### Calculated band gap and mean nearest-neighbour distance of films with (010) faces that contain oxygen

We calculated the band gap and mean nearest-neighbour distance of 6 films with (010) faces that contain oxygen with revPBE, using SIESTA 5.4.2, and collected the results in the table below.

| crystal | crystal structure | film | band gap (eV) | mean nearest-neighbour distance (Å) |
|---|---|---|---|---|
| TcO2(010) | P2_1/c | 9.5 Å | 0.000 | 1.9467 |
| Ti3Sn3S2O10(010) | – | 10 Å, S at the surface | 0.000 | 2.0556 |
| Ti3Sn3Se2O10(010) | – | 10 Å, Se at the surface | 0.000 | 2.0723 |
| TiSnO4(010) | – | 10 Å, O at the surface | 1.358 | 1.9921 |
| Ta2O5(010) | Pmmn | 19.7 Å | 1.103 | 1.9170 |
| TiO2(010) | Pnma | 5.6 Å | 3.346 | 1.8279 |

Where the mean nearest-neighbour distance is larger, the band gap is usually smaller. The tendency does not hold for TiSnO4(010) and TcO2(010). With 1.9921 Å, TiSnO4(010) has a larger mean nearest-neighbour distance than TcO2(010) (1.9467 Å), while its band gap, 1.358 eV, is larger than that of TcO2(010) (0.000 eV).